Crystals that contain tantalum: shear modulus, density and elastic constant C12

The table lists shear modulus, density and elastic constant C12 for 9 crystals that contain tantalum. All values were calculated with SevenNet-l3i5 in SevenNet 0.13.0. These calculations do not show whether all of these crystals can be made. Some exist only on paper.

```
crystal,shear modulus (GPa),density (g/cm³),C12 (GPa)
ZrTaNb2N4 (P3m1),146.7,9.566,223.02
Ti2TaMoCN3 (P3m1),91.4,8.438,182.89
Ta5Al2C3 (R-3m),77.2,11.919,138.38
TiTa2V5C4 (P3m1),77.3,8.162,132.02
Ta3Si (Pm-3n),92.9,14.215,122.00
TaNbAg2O6 (Fm-3m),78.1,7.537,108.72
Sr2CaTa3O9 (P4/mmm),56.8,7.505,101.59
CaTaO3 (cubic perovskite),52.5,6.853,98.97
KLaTa2O6 (P4/mmm),66.7,7.872,97.25
```

Sorting by shear modulus roughly sorts by elastic constant C12 too. The crystals with a higher shear modulus mostly show a higher elastic constant C12. The trend fails for Ta3Si and Ta5Al2C3. By shear modulus, Ta3Si is ahead: 92.9 GPa against 77.2 GPa. By elastic constant C12, the result is lower for Ta3Si: 122.00 GPa against 138.38 GPa. Ti2TaMoCN3 and Ta3Si match closely in shear modulus (91.4 GPa, 92.9 GPa). They part clearly in elastic constant C12 (182.89 GPa, 122.00 GPa).